**Table of minimum direct gap, mean nearest-neighbour distance and ionisation energy for films with (11-20) faces that contain tellurium**

LDA calculations in SIESTA 5.4.2 gave the minimum direct gap, mean nearest-neighbour distance and ionisation energy listed here for 17 films with (11-20) faces that contain tellurium.

```
crystal          crystal structure                     film  minimum direct gap (eV)  mean nearest-neighbour distance (Å)  ionisation energy (eV)
Ge2SnTe3(11-20)                  –  13 Å, Sn at the surface                    0.218                                 2.87                    4.38
NiPtTe2(11-20)                 R3m                    3.9 Å                    0.240                                 2.49                    5.19
Ge2PbTe3(11-20)                  –  13 Å, Pb at the surface                    0.454                                 2.89                    4.37
GeSnTeSe(11-20)                R3m                    6.3 Å                    0.530                                 2.66                    4.71
Ge2TeS(11-20)                  R3m                    6.0 Å                    0.611                                 2.50                    4.94
GeTe(11-20)                    R3m                    4.2 Å                    0.653                                 2.77                    4.63
CdGe2Te3(11-20)                  –  13 Å, Cd at the surface                    0.880                                 2.78                    4.93
Pb2TeSe(11-20)                R-3m                    8.9 Å                    0.944                                 2.91                    4.94
CaPbTeS(11-20)                   –    9 Å, S at the surface                    1.545                                 2.83                    4.66
CaPbTe2(11-20)                   –   9 Å, Te at the surface                    1.690                                 3.04                    4.82
CaPbTeSe(11-20)                  –   9 Å, Se at the surface                    1.704                                 2.92                    4.71
Zn2TeSe(11-20)                 R3m                    8.3 Å                    1.883                                 2.46                    5.66
MgCdTeS(11-20)                 R3m                    8.6 Å                    1.917                                 2.51                    5.86
MgPbTeSe(11-20)                R3m                    4.3 Å                    2.256                                 2.68                    5.22
MgCdTe2(11-20)                P3m1                    6.9 Å                    2.292                                 2.75                    5.76
Cd2TeSe(11-20)                P3m1                    4.4 Å                    2.373                                 2.61                    5.91
ZnHgTeSe(11-20)               P3m1                    4.3 Å                    2.452                                 2.49                    5.73
```

On the whole, a higher ionisation energy went with a larger minimum direct gap in this table. NiPtTe2(11-20) and CaPbTeS(11-20) did not fit the tendency. NiPtTe2(11-20) had the higher ionisation energy, 5.19 eV against 4.66 eV, and still the smaller minimum direct gap, 0.240 eV against 1.545 eV. With an ionisation energy of 5.19 eV, NiPtTe2(11-20) was close to MgPbTeSe(11-20) at 5.22 eV. In minimum direct gap, however, the two stood apart, at 0.240 eV and 2.256 eV.